# Minimum direct gap, mean nearest-neighbour distance, electron affinity and ionisation energy of films that contain lithium

Listed are 7 films that contain lithium with their minimum direct gap, mean nearest-neighbour distance, electron affinity and ionisation energy, as calculated with r2SCAN in the unnamed plane-wave code.

```
crystal,crystal structure,film,minimum direct gap (eV),mean nearest-neighbour distance (Å),electron affinity (eV),ionisation energy (eV)
Li9Bi2Sb(001),Immm,21.0 Å,1.030,2.80,3.06,4.05
LiSbO3(11-20),R-3,10.4 Å,2.845,1.96,4.76,7.61
LiCl(110),rock salt,19.7 Å,5.946,2.48,1.09,7.03
Li2MgZrO4(100),I-4m2,8.4 Å,4.360,2.04,1.17,5.52
Li2TaNbO6(11-20),R-3,7.7 Å,3.237,1.92,3.99,7.19
LiCuBrCl(11-20),P3m1,3.9 Å,2.850,2.29,2.35,5.20
NaLi2Sc3N3Cl3(010),Cm,15.0 Å,3.277,2.20,1.85,5.07
```

The mean nearest-neighbour distance and the ionisation energy largely run against each other: a larger mean nearest-neighbour distance usually comes with a lower ionisation energy. One exception is LiCl(110) compared with NaLi2Sc3N3Cl3(010): its mean nearest-neighbour distance is larger (2.48 Å against 2.20 Å), but its ionisation energy is higher (7.03 eV against 5.07 eV). Of the crystals listed, LiSbO3(11-20) has the highest ionisation energy (7.61 eV) and Li9Bi2Sb(001) the lowest ionisation energy (4.05 eV).